## Calculated formation energy, volume per atom and maximum atomic spin moment for crystals of four elements

The formation energy, volume per atom and maximum atomic spin moment of 9 crystals of four elements were computed in VASP at the PBE+U level and are listed here. The mean atomic mass column is derived from each formula rather than computed.

| crystal | structure | mean atomic mass (u) | formation energy (eV/atom) | volume per atom (Å³) | max. spin moment of an atom (μB) |
|---|---|---|---|---|---|
| K2MnInF6 | Fm-3m | 36.2 | -2.81 | 17.2 | 4.61 |
| CaLaCr3O7 | P2_1 | 37.2 | -2.70 | 13.1 | 2.91 |
| Rb4FeCuF8 | I4/mcm | 43.8 | -2.69 | 18.2 | 3.79 |
| Ca2CrSbO6 | P2_1/m | 35.0 | -2.69 | 12.0 | 2.90 |
| Nb2V2Co2O9 | P-3c1 | 36.6 | -2.36 | 11.4 | 2.64 |
| FeCuPO4 | Pnma | 30.6 | -1.89 | 13.8 | 3.75 |
| Rb5FeNi2O6 | I-42d | 49.8 | -1.37 | 20.0 | 4.11 |
| Na3TlCoO3 | Cc | 47.5 | -1.30 | 17.0 | 2.58 |
| TlCo2BiO6 | P4mm | 62.7 | -1.21 | 13.5 | 2.89 |

K2MnInF6 has the largest maximum atomic spin moment, 4.61 μB, while Na3TlCoO3 has the smallest, 2.58 μB. Where the volume per atom is larger, the maximum atomic spin moment is usually larger too. The tendency fails for Na3TlCoO3 and CaLaCr3O7. Although Na3TlCoO3 has the larger volume per atom, 17.0 Å³ against 13.1 Å³, its maximum atomic spin moment of 2.58 μB is smaller than the 2.91 μB of CaLaCr3O7. K2MnInF6 and Na3TlCoO3 match closely in volume per atom (17.2 Å³, 17.0 Å³) yet not in maximum atomic spin moment (4.61 μB, 2.58 μB). For the rest of the table the mean maximum atomic spin moment is 3.68 μB, compared with 2.70 μB for the 3 crystals that contain cobalt.